# Calculated values of minimum direct gaps for crystals that contain oxygen

We calculated the minimum direct gaps of 10 crystals that contain oxygen with WC, using ABINIT, and collect the results in the table below. The structures entering the calculations were taken from an earlier relaxation with LDA. The mean atomic mass listed in the table is not a calculated quantity but follows directly from the chemical formula.

```
crystal	minimum direct gap (eV)	mean atomic mass (u)
SiO2 (P3_121)	6.2	20.03
SiO2 (rutile)	5.6	20.03
ZrO2 (rutile)	3.7	41.07
ZrO2 (I4_1/amd)	4.2	41.07
ZrO2 (fluorite)	3.8	41.07
HfTiO4 (I-4m2)	2.6	48.39
SnO2 (rutile)	1.1	50.24
BaZrO3 (cubic perovskite)	3.4	55.31
BaSnO3 (cubic perovskite)	1.5	60.81
HfO2 (rutile)	4.0	70.16
```

In general, the minimum direct gap decreases as the mean atomic mass increases, so that a higher mean atomic mass mostly goes with a smaller minimum direct gap. Comparing HfO2 and HfTiO4 shows a deviation from this behaviour, since HfO2 combines a higher mean atomic mass (70.16 u against 48.39 u) with a minimum direct gap that is larger (4.0 eV against 2.6 eV). Among the crystals considered, SiO2 (P3_121) has the largest minimum direct gap (6.2 eV), whereas SnO2 has the smallest minimum direct gap (1.1 eV).